For each of 10 tellurium vacancies in crystals that contain tellurium, the following table gives the outward shift of the neighbours, maximum shift of a host atom and defect formation energy as calculated with PET-OMat-S in UPET.

\begin{tabular}{lrrrrr}
\hline
crystal & crystal structure & defect & mean outward shift of neighbours (Å) & max. shift of a host atom (Å) & defect formation energy (eV) \\
\hline
PtTe & R-3m & Te vacancy, cell of 27 atoms & 0.013 & 0.2 & 2.0 \\
SnPbTeS & R3m & Te vacancy, cell of 27 atoms & -0.062 & 0.5 & 1.7 \\
AgInTe2 & I-42d & Te vacancy, cell of 31 atoms & 0.041 & 0.7 & 1.7 \\
BiSbTe2Se & – & Te vacancy (next to 3 Sb), sheet, cell of 34 atoms & 0.136 & 0.2 & 1.5 \\
Bi3SbTe6 & – & Te vacancy (site 1 of 6), sheet, cell of 19 atoms & -0.061 & 0.2 & 1.4 \\
MnBi2Te4 & – & Te vacancy (next to 3 Bi), sheet, cell of 27 atoms & -0.133 & 0.2 & 1.3 \\
GeBi2Te4 & – & Te vacancy (next to 3 Bi), sheet, cell of 27 atoms & -0.106 & 0.2 & 1.3 \\
GeBiSbTe4 & – & Te vacancy (next to 3 Bi), sheet, cell of 27 atoms & -0.084 & 0.2 & 1.3 \\
CoTe2 & Pnnm & Te vacancy, cell of 23 atoms & 0.216 & 0.3 & 1.2 \\
HfTe2 & – & Te vacancy, sheet, cell of 35 atoms & 0.439 & 0.4 & 0.8 \\
\hline
\end{tabular}

Comparing the defect formation energy with the outward shift of the neighbours across the table reveals no systematic trend. With 2.0 eV, the Te vacancy in PtTe shows the highest defect formation energy in the table, while the lowest defect formation energy, 0.8 eV, belongs to the Te vacancy in HfTe2. All defects are treated as neutral. Their energies are given for atoms exchanged with the pure elements.